For this exercise I calculated the density of states near the Fermi level and Fermi velocity of 6 crystals that contain silver with rev-vdW-DF2, running Quantum ESPRESSO 7.5, and collected the results in the table below. The mean atomic mass column is taken from the formula, not from the calculations.

\begin{tabular}{lrrrr}
\hline
crystal & structure & DOS within 0.2 eV of the Fermi level (states/eV per atom) & mean atomic mass (u) & mean Fermi velocity (×10⁵ m/s) \\
\hline
In2CuAg & P4mm & 0.370 & 100.3 & 9.827 \\
CuAgSn2 & P4mm & 0.443 & 102.2 & 8.712 \\
GaAgTe2 & R3m & 0.589 & 108.2 & 6.238 \\
AgInTe2 & R3m & 0.509 & 119.5 & 5.838 \\
GaAgTeSe & Cm & 0.442 & 96.0 & 6.333 \\
InAgSi & I4mm & 0.434 & 83.6 & 9.874 \\
\hline
\end{tabular}

The Fermi velocity ranges from 5.838 ×10⁵ m/s for AgInTe2 up to 9.874 ×10⁵ m/s for InAgSi. Crystals with a higher density of states near the Fermi level mostly have a lower Fermi velocity. Among the exceptions I count CuAgSn2 and GaAgTeSe. Here the crystal with the higher density of states near the Fermi level, CuAgSn2 (0.443 states/eV per atom against 0.442 states/eV per atom), has the higher Fermi velocity (8.712 ×10⁵ m/s against 6.333 ×10⁵ m/s).